# Computed Young's modulus and maximum zone-centre phonon frequency without LO shift of crystals of space group Imm2

Below are 17 crystals of space group Imm2 with their Young's modulus and maximum zone-centre phonon frequency without LO shift. The values were calculated with r2SCAN, using the unnamed plane-wave code.

| crystal | Young's modulus (GPa) | max. phonon at Γ, no LO shift (cm⁻¹) |
|---|---|---|
| TaVN2 | 616 | 664 |
| TaNbBi2 | 115 | 206 |
| TaNbP2 | 285 | 400 |
| TaNbSb2 | 141 | 228 |
| Al3AsP2 | 124 | 436 |
| In2AuSb3 | 22 | 166 |
| AlGaInP3 | 116 | 434 |
| ZnHg2Te3 | 44 | 170 |
| Ga2InN3 | 227 | 665 |
| LaYAl2O6 | 307 | 763 |
| GaIn2Sb3 | 64 | 205 |
| Sr2Ca2As2O | 88 | 413 |
| ScGa2N3 | 182 | 647 |
| CuSi2P3 | 159 | 527 |
| Sr2Ca2Sb2O | 73 | 353 |
| In3As2P | 79 | 310 |
| Sr2Ca2Bi2O | 66 | 331 |

- In most cases, the crystal with the higher Young's modulus also has the higher maximum zone-centre phonon frequency without LO shift.
- Not every pair follows the tendency. TaNbSb2 has a higher Young's modulus than Sr2Ca2As2O (141 GPa against 88 GPa), yet its maximum zone-centre phonon frequency without LO shift of 228 cm⁻¹ is lower than the 413 cm⁻¹ of Sr2Ca2As2O.
- The Young's modulus decreases step by step along Sr2Ca2As2O 88 GPa, Sr2Ca2Sb2O 73 GPa, Sr2Ca2Bi2O 66 GPa, where only one element moves down a group.
- The mean Young's modulus is 342 GPa for the 3 crystals that contain nitrogen and 120 GPa for the remainder.
- The Young's modulus is highest for TaVN2 (616 GPa) and lowest for In2AuSb3 (22 GPa).